Calculated formation energy and volume per atom of crystals of space group I4mm that contain sulfur

The table below lists the formation energy and volume per atom of 11 crystals of space group I4mm that contain sulfur, which I calculated with PBE in the unnamed plane-wave code.

```
crystal	formation energy (eV/atom)	volume per atom (Å³)
ZnCdSn2PbS5	-0.4461	23.4
MgCdSn2PbS5	-0.6242	23.5
Zr3HfSi4S4	-1.2029	17.1
Zr2Hf2Si4Se3S	-1.0684	18.5
CdHgSn2PbS5	-0.3676	24.1
ZrHf3Si4S4	-1.1555	16.9
Cd4SnTe2S3	-0.3620	25.2
SnPb4Te2S3	-0.4334	30.0
TaVS5	-0.4454	31.9
Ge4SnTe2S3	-0.1265	25.7
Zr2Hf2Si4SeS3	-1.1335	17.4
```

There is a general tendency for the volume per atom to be larger when the formation energy is higher. For Cd4SnTe2S3 and TaVS5, the trend is reversed: Cd4SnTe2S3 has the higher formation energy of the two (-0.3620 eV/atom and -0.4454 eV/atom), but the volume per atom of Cd4SnTe2S3 (25.2 Å³) is smaller than that of TaVS5 (31.9 Å³). Separating the 4 crystals that contain zirconium from the rest gives mean volumes per atom of 17.5 Å³ and 26.3 Å³, respectively.

Measured volumes are usually slightly smaller than those from PBE. The densities reported here are therefore likely slightly low.